# Minimum direct gap and lattice parameter c of crystals with the wurtzite structure

GPAW 26.7.0 calculations with PW91 supplied the minimum direct gap and lattice parameter c of the 14 crystals with the wurtzite structure tabulated below. Unlike the other columns, the mean atomic mass requires no calculation beyond the formula.

```
crystal	minimum direct gap (eV)	mean atomic mass (u)	c (Å)
ZnTe	1.116	96.49	7.1521
MgTe	2.401	75.95	7.4841
CdS	1.081	72.23	6.8098
ZnSe	1.182	72.18	6.6364
MgSe	2.570	51.64	6.8522
GaP	1.259	50.35	6.4321
BAs	2.079	42.87	5.6059
GaN	1.621	41.87	5.2899
ZnO	0.768	40.69	5.2806
MgS	3.387	28.18	6.4810
BP	2.772	20.89	5.3073
AlN	4.067	20.49	5.0240
MgO	3.465	20.15	5.1100
BN	8.287	12.41	4.2199
```

Of the crystals listed, BN has the largest minimum direct gap, 8.287 eV, and ZnO the smallest, 0.768 eV. Crystals with a larger minimum direct gap tend to have a lower mean atomic mass. Compared with ZnO, MgTe has a larger minimum direct gap, 2.401 eV against 0.768 eV. Even so, its mean atomic mass of 75.95 u is higher than that of ZnO, 40.69 u.